## Longitudinal speed of sound and volume per atom for a set of crystals of three elements

The longitudinal speed of sound and volume per atom of 17 crystals of three elements were computed with SevenNet, using SevenNet-0, and are shown in the following table.

```
crystal          structure  longitudinal speed of sound (km/s)  volume per atom (Å³)
NaInSe              P4/mmm                               2.288                33.050
LaGdY10                 Cm                               2.935                33.011
Mg3Te2Se             I-4m2                               4.008                31.715
ZnHgS2                P3m1                               3.654                23.502
LaFeGe               P-62m                               3.283                20.728
Zn3BeS4               P3m1                               5.604                18.861
TiTaW2                P2/m                               4.225                16.630
RbZnF3    cubic perovskite                               4.792                14.702
V6SiSn                Pm-3                               5.953                14.148
Ga4PN3               P-43m                               5.269                14.104
In2SiO5               Pnma                               5.908                13.915
VMn2Sn             Heusler                               5.585                13.708
WMo2N             P6_3/mmc                               5.248                13.254
ScTaC2                R-3m                               6.860                12.056
VSn3O8                Immm                               6.583                12.001
Co3Ni4Cu              P2/m                               5.527                11.015
TiSiO4             P-42_1m                              10.065                 9.317
```

No crystal in the table exceeds the longitudinal speed of sound of TiSiO4, which is 10.065 km/s, and none falls below that of NaInSe, which is 2.288 km/s. If one sorts the crystals by longitudinal speed of sound, the volume per atom mostly moves the other way: a higher longitudinal speed of sound tends to come with a smaller volume per atom. One exception is Zn3BeS4. Its longitudinal speed of sound is higher than that of WMo2N (5.604 km/s against 5.248 km/s), and still its volume per atom, at 18.861 Å³, is larger than that of WMo2N, at 13.254 Å³.